Crystals of four elements: net spin moments per atom

For 15 crystals of four elements, we calculate the net spin moments per atom with r2SCAN, running the calculations in VASP 6.6.1, and collect the results in the table below. Before these calculations, PBE+U relaxes the crystal structures. The mean atomic mass does not come from the calculations. It follows directly from the chemical formula.

| crystal | net moment per atom (μB) | mean atomic mass (u) |
|---|---|---|
| CaFeCO4 (Cccm) | 0.00 | 24.6 |
| Ca2VGaO6 (Fm-3m) | 0.00 | 29.7 |
| NaSrMnF6 (C2/c) | 0.45 | 31.1 |
| CaCrGeO4 (Pnma) | 0.00 | 32.7 |
| YCr4Ni3O12 (Im-3) | 0.75 | 33.2 |
| ZnCrNiO4 (Imma) | 0.57 | 34.3 |
| BaNaV2O6 (P4/mmm) | 0.10 | 35.8 |
| Rb2NaCrF6 (Fm-3m) | 0.30 | 36.0 |
| RbCoMo2O8 (C2/m) | 0.00 | 38.7 |
| CsZrMnF7 (Cmcm) | 0.50 | 41.2 |
| LaNbVO6 (C2) | 0.11 | 42.1 |
| Na8Mn2Ag6O9 (P-3) | 0.00 | 43.4 |
| Ba3NbCoO7 (Aea2) | 0.00 | 56.3 |
| Ba2TaMnO6 (I4/mmm) | 0.00 | 60.7 |
| KMnTl2F6 (P-1) | 0.40 | 61.7 |

The 4 crystals that contain fluorine have a mean net spin moment per atom of 0.41 μB, while the others average 0.14 μB. This set of crystals reveals no clear connection between the net spin moment per atom and the mean atomic mass.